For 10 crystals that contain lead, the following table gives the band gaps as calculated with r2SCAN in GPAW. We use crystal structures that were relaxed beforehand with PBE. The mean atomic mass is given by the formula and is not a calculated result.

<table>
<tr><th>crystal</th><th>band gap (eV)</th><th>mean atomic mass (u)</th></tr>
<tr><td>Si2GePbO8 (Pm)</td><td>1.2</td><td>39</td></tr>
<tr><td>CaTi2PbO6 (P4/mmm)</td><td>2.3</td><td>44</td></tr>
<tr><td>Mg2PbO4 (spinel)</td><td>1.0</td><td>46</td></tr>
<tr><td>BaTi2PbO6 (I4mm)</td><td>2.6</td><td>54</td></tr>
<tr><td>NbSnPb2O6 (Fm-3m)</td><td>0.0</td><td>72</td></tr>
<tr><td>HfPbO3 (cubic perovskite)</td><td>2.9</td><td>87</td></tr>
<tr><td>CdPbS2 (P4/mmm)</td><td>0.0</td><td>96</td></tr>
<tr><td>Ge2Sn3Pb (P3m1)</td><td>0.0</td><td>118</td></tr>
<tr><td>CsPbI2Cl (Pmmm)</td><td>2.8</td><td>126</td></tr>
<tr><td>AuSn2Pb2 (Aea2)</td><td>0.0</td><td>170</td></tr>
</table>

Splitting the table, we find a mean band gap of 0.0 eV for the 3 crystals that contain tin and of 1.8 eV for the rest. The table shows no clear relation between the band gap and the mean atomic mass.